Results for crystals of space group P3m1 that contain selenium: density, lattice parameter a and band gap

Calculations with PBE+D4 in CP2K 2026.2 were carried out for 11 crystals of space group P3m1 that contain selenium. The table gives the resulting density, lattice parameter a and band gap. Calculations with PBE+D4 commonly underestimate band gaps relative to measurement.

| crystal | density (g/cm³) | a (Å) | band gap (eV) |
|---|---|---|---|
| Cd3HgSe2S2 | 5.75 | 4.266 | 0.26 |
| Ga2In2TeSe3 | 5.37 | 3.969 | 0.00 |
| Cd6Se5S | 5.36 | 4.315 | 0.61 |
| Cd2HgSeS2 | 5.85 | 4.239 | 0.18 |
| Zn5HgTe4Se2 | 5.99 | 4.250 | 0.00 |
| ZnCdSeS | 4.96 | 4.082 | 1.16 |
| LiGaSeS | 3.69 | 3.879 | 0.00 |
| In2Se2S | 5.64 | 3.923 | 0.00 |
| AlGaTeSe | 4.61 | 3.922 | 0.51 |
| ZnCd5Se3S3 | 5.07 | 4.184 | 0.64 |
| Cd5HgTe4Se2 | 6.02 | 4.525 | 0.00 |

A larger lattice parameter a mostly goes together with a higher density in this table. One departure from the trend concerns Cd6Se5S and Cd2HgSeS2. With a lattice parameter a of 4.315 Å, Cd6Se5S lies above Cd2HgSeS2 at 4.239 Å, but its density, 5.36 g/cm³, is lower than that of Cd2HgSeS2, 5.85 g/cm³. The tendency likewise fails for ZnCd5Se3S3 relative to In2Se2S. With values of 4.184 Å and 3.923 Å, the lattice parameter a of ZnCd5Se3S3 is larger, whereas its density (5.07 g/cm³) is lower than that of In2Se2S (5.64 g/cm³). No crystal in the table exceeds the lattice parameter a of Cd5HgTe4Se2, which is 4.525 Å, and none falls below that of LiGaSeS, which is 3.879 Å. The 3 crystals that contain gallium have a mean lattice parameter a of 3.923 Å, compared with 4.223 Å for the remaining ones.